Here are 10 crystals that contain palladium. We calculated their elastic constant C12, elastic constant C44, mean nearest-neighbour distance and Debye temperature with PBE, using VASP.

<table>
<tr><th>crystal</th><th>structure</th><th>C12 (GPa)</th><th>C44 (GPa)</th><th>mean nearest-neighbour distance (Å)</th><th>elastic Debye temperature (K)</th></tr>
<tr><td>CoPdSi</td><td>half-Heusler</td><td>112.0</td><td>44</td><td>2.3832</td><td>385.0</td></tr>
<tr><td>Ni2Pd</td><td>I4/mmm</td><td>112.0</td><td>110</td><td>2.5157</td><td>386.6</td></tr>
<tr><td>ZrFePdSi2</td><td>I-4m2</td><td>126.2</td><td>86</td><td>2.4608</td><td>483.0</td></tr>
<tr><td>Cd3Pd</td><td>Cu3Au type</td><td>73.5</td><td>37</td><td>3.0122</td><td>195.5</td></tr>
<tr><td>CdPd</td><td>WC type</td><td>79.5</td><td>44</td><td>2.8406</td><td>220.2</td></tr>
<tr><td>PdSe2</td><td>Pa-3</td><td>77.1</td><td>24</td><td>2.5008</td><td>195.4</td></tr>
<tr><td>LiMgPd2</td><td>Heusler</td><td>71.4</td><td>50</td><td>2.6814</td><td>305.8</td></tr>
<tr><td>Pd3Ru</td><td>Cu3Au type</td><td>165.1</td><td>116</td><td>2.7599</td><td>364.9</td></tr>
<tr><td>ZrTiPd2Sn2</td><td>P-4m2</td><td>71.4</td><td>58</td><td>2.7226</td><td>310.1</td></tr>
<tr><td>CoNiPd</td><td>P3m1</td><td>132.0</td><td>71</td><td>2.5078</td><td>410.9</td></tr>
</table>

Put the elastic constant C12 next to the Debye temperature. Mostly, when one goes up, so does the other. Here's an exception. The elastic constant C12 of PdSe2, 77.1 GPa, is higher than the 71.4 GPa of LiMgPd2. Even so, the Debye temperature of PdSe2 is lower: 195.4 K, where LiMgPd2 has 305.8 K.